Crystals of space group P-43m: density, Debye temperature and shear modulus

All values in the table are calculated results: the density, Debye temperature and shear modulus of 12 crystals of space group P-43m, obtained with PBE in VASP.

```
crystal      density (g/cm³)  elastic Debye temperature (K)  shear modulus (GPa)
ZnCd3Se4                5.29                         200.15                   18
MgZn3Se4                4.56                         256.76                   23
Li4Zn3CdAs4             4.73                         346.00                   37
Li4ZnCd3P4              4.18                         381.52                   39
Ga3InP4                 4.19                         382.22                   44
Al4SbP3                 2.92                         436.42                   41
Ga4P3N                  4.38                         449.84                   56
Sc3GaN4                 3.88                         482.28                   47
Si7Sn                   2.96                         499.99                   54
AlB3As4                 4.57                         546.79                   81
GaB3P4                  3.40                         779.15                  111
Ge3C5                   5.48                         832.70                  170
```

The highest density we found belongs to Ge3C5, at 5.48 g/cm³. The lowest belongs to Al4SbP3, at 2.92 g/cm³. For these crystals, the Debye temperature does not follow the density in any obvious way.